Results on electron affinity and ionisation energy for films that contain selenium

For 9 films that contain selenium, electron affinity and ionisation energy were calculated with VASP 6.6.1 at the r2SCAN level, and the results are collected below. Relaxation of the structures had been done with PBEsol before this step.

| crystal | crystal structure | film | electron affinity (eV) | ionisation energy (eV) |
|---|---|---|---|---|
| Pd2TeSe3(100) | P2_1 | 6.3 Å | 4.95 | 4.980 |
| GaAgSe2(110) | I-42d | 8.4 Å | 4.14 | 5.902 |
| Sc2TeSeO(11-20) | R3m | 3.7 Å | 4.07 | 5.835 |
| Ge3TeSeS(11-20) | P3m1 | 7.9 Å | 3.97 | 4.865 |
| GeSb2Se4(11-20) | R-3m | 3.8 Å | 3.95 | 5.436 |
| ZnCd4Se2S3(100) | Imm2 | 6.2 Å | 3.86 | 6.055 |
| Sb2TeSeS(010) | P2_1/m | 8.1 Å | 3.75 | 5.159 |
| MgCdSeS(11-20) | R3m | 8.3 Å | 3.70 | 6.356 |
| Pb4Te2SeS(010) | C2/m | 8.8 Å | 3.62 | 4.864 |

In this table, ionisation energy and electron affinity show no clear relation to each other. Of the crystals listed, 5 contain sulfur. Their mean electron affinity is 3.78 eV, while the remaining ones average 4.28 eV. The largest electron affinity in the table belongs to Pd2TeSe3(100), at 4.95 eV, and the smallest to Pb4Te2SeS(010), at 3.62 eV.